### Minimum direct gaps of crystals of space group Cc

We have now calculated the minimum direct gaps for 11 crystals of space group Cc, using LDA in GPAW, and the results are collected in the table. For the geometry, we relied on structures relaxed earlier with PBEsol. We did not calculate the mean atomic mass. It is simply worked out from the formula.

```
crystal	minimum direct gap (eV)	mean atomic mass (u)
BiSbSe3	0.565	114
BaPI	0.222	98
InSbSe3	1.007	95
BiSbS3	0.894	85
In2S3	1.396	65
BaGa2O4	2.956	49
Ga2S3	1.678	47
AlGaInN3	1.761	42
SrGa2O4	2.948	42
Al2S3	2.743	30
Si2GeN4	3.528	26
```

Where the minimum direct gap is larger, the mean atomic mass is usually lower. The trend does not hold for BaGa2O4 compared with AlGaInN3. With 2.956 eV against 1.761 eV, BaGa2O4 has the larger minimum direct gap, but its mean atomic mass of 49 u is higher than that of AlGaInN3, which is 42 u.